This page collects calculated band gap and volume per atom for 11 crystals of space group P-3m1. The calculations used rSCAN as implemented in GPAW.

| crystal | band gap (eV) | volume per atom (Å³) |
|---|---|---|
| Al2Ni | 0.00 | 13.476 |
| Na2PdC2 | 1.00 | 17.882 |
| Ta3Nb3As4C2 | 0.00 | 15.445 |
| Lu2SeO2 | 2.51 | 16.204 |
| LuYN2 | 0.38 | 13.915 |
| GaInCu2O4 | 0.80 | 12.281 |
| AlCo2Ge2 | 0.00 | 13.240 |
| SrAg2Se2 | 0.96 | 24.877 |
| SrAg2Te2 | 1.34 | 29.443 |
| SrAg2S2 | 1.23 | 22.319 |
| AlCo2Si2 | 0.00 | 12.096 |

Of all entries, SrAg2Te2 reaches the largest volume per atom with 29.443 Å³, while AlCo2Si2 stays at 12.096 Å³, the smallest value listed. The volume per atom mostly follows the band gap. A crystal whose band gap is larger usually also has a larger volume per atom.

GaInCu2O4 and Ta3Nb3As4C2 break the pattern. GaInCu2O4 has the larger band gap, 0.80 eV to 0.00 eV, but its volume per atom is smaller, 12.281 Å³ to 15.445 Å³. Lu2SeO2 and SrAg2Se2 form a further exception. Lu2SeO2's band gap is larger, at 2.51 eV against 0.96 eV, and still its volume per atom is smaller: 16.204 Å³ against 24.877 Å³ for SrAg2Se2. The 3 crystals that contain strontium have a mean volume per atom of 25.546 Å³, the others one of 14.317 Å³. The series SrAg2S2 22.319 Å³, SrAg2Se2 24.877 Å³, SrAg2Te2 29.443 Å³ shows the volume per atom increasing with each heavier element of the group.